Crystals of space group Pmmm that contain phosphorus: calculated lattice parameter b, formation energy and density of states near the Fermi level

For 7 crystals of space group Pmmm that contain phosphorus, the lattice parameter b, formation energy and density of states near the Fermi level were calculated in SIESTA at the PBEsol level and are listed below.

```
crystal   b (Å)  formation energy (eV/atom)  DOS within 0.2 eV of the Fermi level (states/eV per atom)
In3BP4     4.63                        0.42                                                      0.452
In3AuP4    3.86                        0.23                                                      0.372
GaIn3P4    3.83                        0.17                                                      0.360
LiAlPbP2   4.83                       -0.01                                                      0.404
LiLaPbP2   4.15                       -0.75                                                      0.287
LiLaGeP2   4.06                       -0.78                                                      0.293
LiLaSnP2   4.08                       -0.79                                                      0.295
```

By and large, formation energy increases along with density of states near the Fermi level across these crystals. Compare LiLaSnP2 with LiLaPbP2. The density of states near the Fermi level of LiLaSnP2 is higher (0.295 states/eV per atom against 0.287 states/eV per atom), yet its formation energy (-0.79 eV/atom) is lower than that of LiLaPbP2 (-0.75 eV/atom).

Formation energy is not monotonic along the series LiLaGeP2 -0.78 eV/atom, LiLaSnP2 -0.79 eV/atom, LiLaPbP2 -0.75 eV/atom, although only a single element moves down its group. The 3 crystals that contain lanthanum have a mean formation energy of -0.77 eV/atom. The others average 0.20 eV/atom.